This log entry collects the distance to the site's neighbours, change in volume per atom, density of states near the Fermi level and maximum atomic spin moment of 8 point defects in crystals that contain chromium, calculated at the r2SCAN level in the unnamed code.

```
crystal    crystal structure                      defect  mean distance to neighbours (Å)  change in volume (%)  DOS within 0.4 eV of the Fermi level (states/eV per atom)  max. spin moment of an atom (μB)
CrCo2Si              Heusler  As-doped, cell of 32 atoms                             2.44                 0.901                                                      0.401                             2.148
CrIr3             Cu3Au type  Mo-doped, cell of 32 atoms                             2.70                 0.670                                                      0.695                             2.475
TiCrN2                  R-3m   W-doped, cell of 28 atoms                             2.12                 0.626                                                      0.327                             2.215
CrRh3             Cu3Au type                    8.33% Pt                             2.70                 0.567                                                      1.008                             2.836
CrTe               NiAs type                    5.56% Br                             2.94                 0.248                                                      0.408                             3.918
VCrO3                    R3c  Mn-doped, cell of 40 atoms                             2.08                 0.154                                                      0.240                             3.697
Mg6ZnCrO8             P4/mmm   N-doped, cell of 32 atoms                             2.06                -0.377                                                      0.034                             2.808
MnCrSb2                 Pnnm  Fe-doped, cell of 32 atoms                             2.79                -0.842                                                      0.389                             3.888
```

Looking down the maximum atomic spin moment column, the values run from 2.148 μB for As-doped CrCo2Si to 3.918 μB for CrTe with 5.56% Br. On the whole, change in volume per atom and maximum atomic spin moment move in opposite directions. Where the change in volume per atom is larger, the maximum atomic spin moment is mostly smaller. An exception is CrTe with 5.56% Br against N-doped Mg6ZnCrO8. Its change in volume per atom is larger (0.248 % against -0.377 %), yet its maximum atomic spin moment is larger (3.918 μB against 2.808 μB).